The table below lists the electron affinity, minimum direct gap and ionisation energy of 10 films with (10-10) faces, all calculated with AM05 in SIESTA 5.4.2. The crystal structures were relaxed beforehand with PBEsol, not with the method used for these values.

| crystal | crystal structure | film | electron affinity (eV) | minimum direct gap (eV) | ionisation energy (eV) |
|---|---|---|---|---|---|
| BeO(10-10) | wurtzite | 7.0 Å | 1.326 | 6.1 | 7.4 |
| SiGe(10-10) | wurtzite | 16.9 Å, H-capped | 3.444 | 0.7 | 4.1 |
| AlSb(10-10) | wurtzite | 15.0 Å | 3.609 | 1.1 | 4.6 |
| AlAs(10-10) | wurtzite | 10.4 Å | 3.628 | 1.7 | 5.2 |
| Ga3AsP2(10-10) | – | 10 Å, As at the surface | 3.655 | 1.2 | 4.7 |
| AlP(10-10) | wurtzite | 16.7 Å | 3.707 | 1.9 | 5.4 |
| GaP(10-10) | – | 10 Å, P at the surface | 3.720 | 1.5 | 5.1 |
| In6SbAs3P2(10-10) | P31m | 19.3 Å | 4.036 | 0.7 | 4.7 |
| Ga3P2N(10-10) | – | 10 Å, N at the surface | 4.046 | 0.9 | 4.9 |
| BP(10-10) | wurtzite | 8.3 Å | 4.296 | 1.7 | 4.9 |

Electron affinity and minimum direct gap don't seem to be connected in any obvious way here.